# Crystals of 5 elements: volume per atom and band gap

We calculated the volume per atom and band gap of 7 crystals of 5 elements. The method was PBEsol, and the program was VASP 6.6.1. With PBEsol, calculated band gaps tend to come out smaller than measured band gaps.

<table>
<tr><th>crystal</th><th>structure</th><th>volume per atom (Å³)</th><th>band gap (eV)</th></tr>
<tr><td>KCaHfNbO6</td><td>F-43m</td><td>13.04</td><td>2.46</td></tr>
<tr><td>Hf2Ta2NbCN4</td><td>Cm</td><td>10.98</td><td>0.00</td></tr>
<tr><td>Y2Re4Si2BC</td><td>C2/m</td><td>15.65</td><td>0.00</td></tr>
<tr><td>Na2TiZnSe3S</td><td>Cm</td><td>23.82</td><td>0.58</td></tr>
<tr><td>LaYTaNbO8</td><td>C2</td><td>12.80</td><td>3.63</td></tr>
<tr><td>CdHg3TeSeS2</td><td>Amm2</td><td>28.39</td><td>0.00</td></tr>
<tr><td>ZrHfNb4C2N4</td><td>C2/m</td><td>11.07</td><td>0.00</td></tr>
</table>

The volume per atom of CdHg3TeSeS2 is the largest in this set, at 28.39 Å³. At the other end, Hf2Ta2NbCN4 has a volume per atom of 10.98 Å³. No clear trend links the volume per atom to the band gap here.